The table below lists the outward shift of the neighbours and maximum gap near the Fermi level of 16 point defects in crystals that contain tellurium, calculated with PBE in GPAW.

| crystal | crystal structure | defect | mean outward shift of neighbours (Å) | max. gap near the Fermi level (eV) |
|---|---|---|---|---|
| Zn2TeS | P-4m2 | Zn vacancy, cell of 31 atoms | −0.108 | 0.97 |
| BiSb3Te4Se2 | – | Se vacancy (next to 2 Bi and 4 Sb), sheet, cell of 19 atoms | −0.105 | 0.32 |
| Bi2Te2Se | – | Bi-on-Te antisite, sheet, cell of 35 atoms | −0.094 | 0.73 |
| SrCaTeS | R3m | S vacancy, cell of 27 atoms | 0.043 | 0.99 |
| Zn4Te3Se | R3m | Zn vacancy (site 1 of 4), cell of 31 atoms | −0.168 | 0.70 |
| Zn3Cd3TeS5 | P3m1 | S vacancy (site 1 of 5), cell of 35 atoms | 0.068 | 0.28 |
| Ge2SnTe2Se | P3m1 | Ge vacancy (3-fold site), cell of 23 atoms | −0.007 | 0.58 |
| MoTeS | – | Te-on-S antisite, sheet, cell of 36 atoms | 0.036 | 1.13 |
| ZnGa2Te4 | I-4 | Te-on-Zn antisite, cell of 35 atoms | 0.361 | 0.59 |
| Bi2TeSe2 | – | Te vacancy, sheet, cell of 34 atoms | −0.100 | 0.53 |
| LiInTe2 | P3m1 | In vacancy, cell of 35 atoms | −0.385 | 0.30 |
| ZnCd2Te3 | P3m1 | Te vacancy (next to 4 Cd), cell of 23 atoms | −0.097 | 0.90 |
| Bi3SbTe6 | – | Sb-on-Bi antisite (site 1 of 3), sheet, cell of 20 atoms | −0.057 | 0.75 |
| Bi3SbTe3Se3 | – | Te vacancy (next to 3 Bi), sheet, cell of 19 atoms | −0.059 | 0.41 |
| Bi2Te3 | – | Bi-on-Te antisite (6-fold site), sheet, cell of 35 atoms | −0.010 | 0.67 |
| Zn3HgTe4 | P3m1 | Hg-on-Zn antisite (site 1 of 3), cell of 32 atoms | 0.138 | 0.29 |

The largest outward shift of the neighbours in the table belongs to the Te-on-Zn antisite in ZnGa2Te4 and the smallest outward shift of the neighbours to the In vacancy in LiInTe2. If you sort the crystals by maximum gap near the Fermi level, the outward shift of the neighbours column shows no clear pattern.